Minimum direct gaps across crystals of three elements

What follows are the calculated minimum direct gaps of 6 crystals of three elements. The method was vdW-DF-C09, and the program was SIESTA. Before these calculations, the structures had already been relaxed with r2SCAN+D3(BJ). The mean atomic mass is not a computed result. It follows directly from each formula.

| crystal | structure | minimum direct gap (eV) | mean atomic mass (u) |
|---|---|---|---|
| AlB3N4 | Imm2 | 2.8 | 14.43 |
| Ga2SeS | R3m | 1.3 | 62.62 |
| AlB7N8 | Cm | 2.1 | 13.42 |
| ZrHf4Se10 | C2/m | 0.5 | 106.33 |
| Zr3TiSe8 | Pmm2 | 0.7 | 79.44 |
| Sn2Se3S | P2/m | 0.9 | 84.40 |

The minimum direct gap is largest for AlB3N4 (2.8 eV) and smallest for ZrHf4Se10 (0.5 eV). Look down the table, and a pattern appears. A higher mean atomic mass generally goes with a smaller minimum direct gap. The tendency does not hold for AlB3N4 and AlB7N8. Of the two, AlB3N4 has the higher mean atomic mass, at 14.43 u compared with 13.42 u. But its minimum direct gap of 2.8 eV is larger than the 2.1 eV of AlB7N8.